Using VASP with PBEsol, the Grüneisen parameter and Young's modulus were calculated for 19 crystals that contain yttrium, and the results are collected in the table below.

```
crystal        structure  Grüneisen parameter at 300 K  Young's modulus (GPa)
NaYSe2              R-3m                         1.390                     66
YNi2         cubic Laves                         1.767                    140
YNiBi       half-Heusler                         1.684                    138
Y3Ag2Ir            P-3m1                         1.778                     96
Y2SeS             P4/mmm                         1.962                    106
YIn2Cu3O6           C2/m                         0.339                     92
Y4AsP3             Pm-3m                         1.443                    148
YPtBi       half-Heusler                         1.794                    118
LuY3Ni4Sb4         P-43m                         1.671                    158
YAuPb       half-Heusler                         1.756                     99
YScSb2            P4/mmm                         1.495                     95
Y3CuAu2            P-3m1                         1.752                     93
YCu2Pb           Heusler                         2.087                     80
Y3MgTl2            P-3m1                         1.603                     76
Y2PS              P4/mmm                         1.585                    161
YPdBi       half-Heusler                         1.753                    108
Y2SbP             P4/mmm                         1.707                    116
K3LaY2Te6           C2/m                         1.372                     43
LuY2B6              R-3m                         1.229                    381
```

- Looking at the Grüneisen parameter, the two ends of the range are YCu2Pb with 2.087 and YIn2Cu3O6 with 0.339.
- Comparing the Young's modulus with the Grüneisen parameter does not show a clear pattern in this table.
- Although the Young's modulus of YIn2Cu3O6 (92 GPa) is almost equal to that of Y3CuAu2 (93 GPa), the Grüneisen parameter differs clearly: 0.339 against 1.752.
- For YNiBi 1.684, YPdBi 1.753, YPtBi 1.794, where only one element is replaced by the next one down its group, the Grüneisen parameter goes up with each step.